## Point defects in crystals that contain titanium: calculated density of states near the Fermi level, distance to the site's neighbours and change in volume per atom

We calculated the density of states near the Fermi level, distance to the site's neighbours and change in volume per atom of 13 point defects in crystals that contain titanium at the HSE06 level with the unnamed code. The values are listed in the table below.

```
crystal   crystal structure                      defect  DOS within 0.4 eV of the Fermi level (states/eV per atom)  mean distance to neighbours (Å)  change in volume (%)
Ti7TaC4                 R3m  Nb-doped, cell of 48 atoms                                                        0.4                            2.142                 0.069
Ti2Rh                I4/mmm  Ta-doped, cell of 27 atoms                                                        0.3                            2.896                 0.568
TiCr2           cubic Laves  Nb-doped, cell of 24 atoms                                                        0.4                            2.856                 0.493
TiSi2                  Fddd   V-doped, cell of 36 atoms                                                        0.3                            2.626                -0.965
Ti2GaN             P6_3/mmc  Al-doped, cell of 32 atoms                                                        0.3                            2.881                 0.141
Ti3AlC                Pm-3m  Ta-doped, cell of 40 atoms                                                        0.5                            2.135                 0.345
Ti2In5               P4/mbm  Mg-doped, cell of 28 atoms                                                        0.5                            3.057                 0.170
Ti2AlC             P6_3/mmc                    5.56% Sn                                                        0.3                            3.006                 0.337
Ti2CuSb3              P-4m2  Sn-doped, cell of 24 atoms                                                        0.5                            2.896                 0.336
Ti2O              CdI2 type   F-doped, cell of 27 atoms                                                        0.3                            2.219                 0.942
Ti2N                 rutile                    12.5% Hf                                                        0.3                            2.173                 3.611
TiAg                 P4/nmm   V-doped, cell of 32 atoms                                                        0.4                            2.847                -0.858
Ti5Si3             P6_3/mcm  Hf-doped, cell of 48 atoms                                                        0.4                            2.663                 0.964
```

The change in volume per atom ranges from -0.965 % for V-doped TiSi2 to 3.611 % for Ti2N with 12.5% Hf. No clear relation between the change in volume per atom and the density of states near the Fermi level is apparent in this table.